**Substitution energy and change in volume per atom for a set of tin-doped crystals that contain bismuth**

For 14 tin-doped crystals that contain bismuth, we calculated the substitution energy and change in volume per atom with PBEsol as implemented in the unnamed code.

| crystal | crystal structure | defect | substitution energy (eV) | change in volume (%) |
|---|---|---|---|---|
| GaBi | zinc blende | Sn-doped, cell of 32 atoms | -0.01 | -0.8 |
| Sc2BiP | P6_3/mmc | Sn-doped, cell of 32 atoms | 0.10 | -0.5 |
| CaCdBiF | P4/nmm | Sn-doped, cell of 32 atoms | -0.04 | -0.3 |
| FeBi2 | I4/mcm | Sn-doped, cell of 24 atoms | -0.40 | -0.7 |
| InAg2BiS4 | Pmn2_1 | Sn-doped, cell of 32 atoms | 0.88 | -0.5 |
| B3BiO6 | C2 | Sn-doped, cell of 40 atoms | 4.52 | 5.0 |
| La2BiO2 | I4/mmm | Sn-doped, cell of 25 atoms | 0.64 | 0.3 |
| Bi2TeO2 | I4/mmm | Sn-doped, cell of 25 atoms | 0.12 | 0.4 |
| In2Ag3BiO6 | C2/m | Sn-doped, cell of 36 atoms | 0.83 | 0.6 |
| BaBiO3 | R-3 | Sn-doped, cell of 30 atoms | -1.77 | -2.3 |
| Pb2Bi2Te5 | Cm | Sn-doped, cell of 36 atoms | 0.09 | -1.0 |
| La2TiBiO6 | R3 | Sn-doped, cell of 40 atoms | 4.58 | 1.3 |
| Cu3BiSe4 | I-42m | Sn-doped, cell of 32 atoms | -0.83 | -1.0 |
| LiRuBi2O6 | P2_1/c | Sn-doped, cell of 40 atoms | -0.64 | -0.4 |

In most cases, the crystals with the higher substitution energy also have the larger change in volume per atom. A departure from this pattern appears for Sn-doped Pb2Bi2Te5 and Sn-doped LiRuBi2O6. The substitution energy is higher for Sn-doped Pb2Bi2Te5 (0.09 eV) than for Sn-doped LiRuBi2O6 (-0.64 eV), yet the change in volume per atom is smaller for Sn-doped Pb2Bi2Te5 (-1.0 %) than for Sn-doped LiRuBi2O6 (-0.4 %).

Only neutral defects are treated. The energies assume that atoms are exchanged with the pure elements.